The table lists the distance to the site's neighbours and change in volume per atom of 14 iron-doped crystals, calculated with MACE-MPA-0 in MACE.

| crystal | crystal structure | defect | mean distance to neighbours (Å) | change in volume (%) |
|---|---|---|---|---|
| Co2NiSiGe | P-6m2 | Fe-doped, +1.5% biaxial strain in the (0001) plane, cell of 30 atoms | 2.44 | 0.047 |
| ZrNi2Si2 | I4/mmm | Fe-doped, cell of 25 atoms | 2.24 | 0.136 |
| Al2Ga2AsN3 | P3m1 | Fe-doped, cell of 32 atoms | 2.07 | −0.121 |
| Ni3PdSi4 | Pm | Fe-doped, cell of 32 atoms | 2.52 | −0.149 |
| MgZn3O4 | P3m1 | Fe-doped, cell of 32 atoms | 2.04 | 0.474 |
| V15Ru | Pm-3m | Fe-doped, cell of 32 atoms | 2.56 | −0.513 |
| CoNi3Si8 | P4/mmm | Fe-doped, cell of 48 atoms | 2.33 | −0.244 |
| InPd | CsCl type | Fe-doped, cell of 32 atoms | 2.80 | −1.050 |
| Ba2CuTeO2 | P4/mmm | Fe-doped, cell of 24 atoms | 2.12 | 1.159 |
| MgZnO2 | R3m | Fe-doped, +3% biaxial strain in the (0001) plane, cell of 28 atoms | 2.07 | 0.279 |
| TlNi2S2 | I4/mmm | Fe-doped, cell of 25 atoms | 2.21 | 0.046 |
| CdSe | wurtzite | Fe-doped, cell of 36 atoms | 2.50 | −1.577 |
| Zr2TiN3 | P-3m1 | Fe-doped, cell of 24 atoms | 2.23 | 0.222 |
| MgB2 | P6/mmm | Fe-doped, cell of 24 atoms | 2.43 | −3.181 |

Crystals with a larger distance to the site's neighbours mostly have a smaller change in volume per atom. Fe-doped Zr2TiN3 and Fe-doped Al2Ga2AsN3 go against this tendency. The distance to the site's neighbours of Fe-doped Zr2TiN3 is larger (2.23 Å against 2.07 Å), yet its change in volume per atom is larger: 0.222 % against −0.121 %.

At nearly equal distance to the site's neighbours, 2.44 Å for Fe-doped Co2NiSiGe and 2.43 Å for Fe-doped MgB2, the two crystals differ clearly in change in volume per atom, with 0.047 % and −3.181 %. Splitting the table gives a mean change in volume per atom of 0.637 % for the 3 crystals that contain oxygen and −0.580 % for all others. At 1.159 %, the change in volume per atom of Fe-doped Ba2CuTeO2 is the largest in the table. The smallest is that of Fe-doped MgB2, at −3.181 %.